Here, 16 crystals that contain zirconium are listed with their Young's modulus and bulk modulus. Each value was computed with MACE-MPA-0 in MACE.

```
crystal,Young's modulus (GPa),bulk modulus (GPa)
Zr5C2N3 (R-3m),414,258.07
Zr5C2N3 (I4/mmm),405,256.41
ZrHf7N8 (P-6m2),375,265.13
ZrHfCN (Pmn2_1),370,252.27
ZrMo2N3 (Cmc2_1),316,283.23
ZrGe2SnO8 (P-1),287,210.58
ZrSi2SnO8 (Pm),286,214.80
Zr2NbCN2 (Pm),247,230.39
Zr3RuW2Si3 (Amm2),246,188.59
Zr4Ti3TaSi8 (Pm),244,154.92
ZrHf2NbO8 (Cmmm),222,203.74
ZrNbO4 (P2_1),185,163.43
ZrCo2H4 (I4_1/a),173,167.22
Zr2Fe2AsI (R3m),157,138.97
SrZrAl4Pd4 (P4mm),62,92.05
Zr2Hf2SeS7 (Cm),59,37.17
```

The bulk modulus and the Young's modulus seem to rise together. There may be exceptions to this. Comparing ZrMo2N3 and Zr5C2N3 (I4/mmm) shows an exception. The bulk modulus is higher for ZrMo2N3 (283.23 GPa) than for Zr5C2N3 (I4/mmm) (256.41 GPa). The Young's modulus, however, is lower for ZrMo2N3 (316 GPa) than for Zr5C2N3 (I4/mmm) (405 GPa).